## Table of mean nearest-neighbour distance and work function for films with (11-20) faces

Calculated with PBE in Quantum ESPRESSO, the mean nearest-neighbour distance and work function of 8 films with (11-20) faces are set out below.

```
crystal        crystal structure    film  mean nearest-neighbour distance (Å)  work function (eV)
PtTeSe(11-20)              P-3m1   5.9 Å                                 2.57               5.160
FeSb(11-20)            NiAs type   4.0 Å                                 2.54               4.329
FeNi(11-20)                 R-3m   6.3 Å                                 2.44               4.225
MoP(11-20)               WC type   6.5 Å                                 2.41               4.576
WN(11-20)                WC type  10.0 Å                                 2.15               4.458
Nb3VN4(11-20)              P-6m2   4.4 Å                                 2.06               3.786
TiVC2(11-20)                R-3m   9.0 Å                                 2.02               4.021
ScVC2(11-20)                R-3m   9.2 Å                                 2.01               3.489
```

- The work functions and mean nearest-neighbour distances broadly rise together: crystals with a larger work function mostly show a larger mean nearest-neighbour distance.
- The tendency does not hold for MoP(11-20) and FeSb(11-20). Here the crystal with the larger work function, MoP(11-20) (4.576 eV against 4.329 eV), has the smaller mean nearest-neighbour distance (2.41 Å against 2.54 Å).
- At 2.57 Å, the mean nearest-neighbour distance of PtTeSe(11-20) is the largest in the table. The mean nearest-neighbour distance of ScVC2(11-20), at 2.01 Å, is the smallest.